The table below lists the mean nearest-neighbour distance and electron affinity of 7 films with (11-20) faces that contain tellurium, all calculated with PBEsol in VASP 6.6.1.

| crystal | crystal structure | film | mean nearest-neighbour distance (Å) | electron affinity (eV) |
|---|---|---|---|---|
| Zn4TeS3(11-20) | P3m1 | 5.9 Å | 2.3086 | 3.529 |
| Zn2TeSe(11-20) | P3m1 | 6.2 Å | 2.4434 | 3.526 |
| Zn4CdTe2Se3(11-20) | R3m | 8.3 Å | 2.4798 | 3.811 |
| Sc2Ni2SnTe(11-20) | R3m | 8.6 Å | 2.5227 | 3.859 |
| Mg5TeS4(11-20) | R-3m | 5.7 Å | 2.5609 | 4.161 |
| CdPbTeS(11-20) | R3m | 8.4 Å | 2.6616 | 3.714 |
| GaInTe2(11-20) | R-3m | 4.2 Å | 2.7914 | 4.780 |

On the whole, the mean nearest-neighbour distance goes up with the electron affinity: where the electron affinity is larger, the mean nearest-neighbour distance tends to be larger too. Sc2Ni2SnTe(11-20) and CdPbTeS(11-20) go against this. Although Sc2Ni2SnTe(11-20) has the larger electron affinity of the two, 3.859 eV against 3.714 eV, its mean nearest-neighbour distance is smaller, 2.5227 Å against 2.6616 Å.

Among the crystals that contain zinc, 3 in all, the mean electron affinity is 3.622 eV, while the remaining crystals average 4.128 eV. Of the crystals in the table, GaInTe2(11-20) has the largest electron affinity, at 4.780 eV, and Zn2TeSe(11-20) has the smallest electron affinity, at 3.526 eV.